Listed below are 11 crystals of space group F-43m. For each, the mean nearest-neighbour distance, maximum atomic spin moment and density were calculated with PBE, using GPAW 26.7.0.

| crystal | mean nearest-neighbour distance (Å) | max. spin moment of an atom (μB) | density (g/cm³) |
|---|---|---|---|
| CsRbVF6 | 2.169 | 1.0 | 3.49 |
| MgMn4O8 | 1.936 | 2.4 | 4.44 |
| Ti2CoSi | 2.607 | 1.2 | 5.56 |
| FeMo4Se8 | 2.448 | 3.2 | 6.64 |
| Fe2NiSi | 2.450 | 2.6 | 7.28 |
| CaFePbBiO6 | 2.123 | 2.5 | 7.34 |
| MnNiRhSi | 2.543 | 3.4 | 8.02 |
| MnNiRhGe | 2.585 | 3.4 | 9.03 |
| MnNiRhSn | 2.684 | 3.6 | 9.35 |
| FeCoAgPb | 2.787 | 2.9 | 10.71 |
| MnNiRhPb | 2.733 | 3.6 | 11.20 |

In most cases, the crystal with the higher density also has the larger maximum atomic spin moment. Some pairs break this pattern. FeCoAgPb and MnNiRhSi form an exception. The density of FeCoAgPb is 10.71 g/cm³, against 8.02 g/cm³ for MnNiRhSi. The maximum atomic spin moment of FeCoAgPb is 2.9 μB, which is smaller than the 3.4 μB of MnNiRhSi. CaFePbBiO6 is a further exception. Its density is higher than that of FeMo4Se8, at 7.34 g/cm³ against 6.64 g/cm³. Its maximum atomic spin moment is nevertheless smaller, at 2.5 μB against 3.2 μB. For the 4 crystals that contain rhodium, the maximum atomic spin moment averages 3.5 μB. For all others it averages 2.3 μB.